**Calculated formation energy and volume per atom for crystals of space group I-4m2**

The table lists 6 crystals of space group I-4m2 with their formation energy and volume per atom. Every value comes from my PET-OMAD-S calculations in UPET 0.3.1.

| crystal | formation energy (eV/atom) | volume per atom (Å³) |
|---|---|---|
| GeSb2Te4 | -0.01 | 30.6 |
| PbSb2Te4 | -0.06 | 33.5 |
| SnSb2Te4 | -0.07 | 32.2 |
| In5As2P3 | -0.20 | 26.5 |
| GaGeSbSe4 | -0.20 | 23.7 |
| Zn5SeS4 | -0.79 | 19.8 |

I get the largest volume per atom for PbSb2Te4 (33.5 Å³) and the smallest volume per atom for Zn5SeS4 (19.8 Å³). There is a loose tendency for crystals with a higher formation energy to have a larger volume per atom too. GeSb2Te4 and PbSb2Te4 don't fit the trend. Although GeSb2Te4 has the higher formation energy (-0.01 eV/atom versus -0.06 eV/atom), its volume per atom is smaller: 30.6 Å³ against 33.5 Å³. When only one element is replaced by the next one down its group, I see the volume per atom increase each time: GeSb2Te4 30.6 Å³, SnSb2Te4 32.2 Å³, PbSb2Te4 33.5 Å³.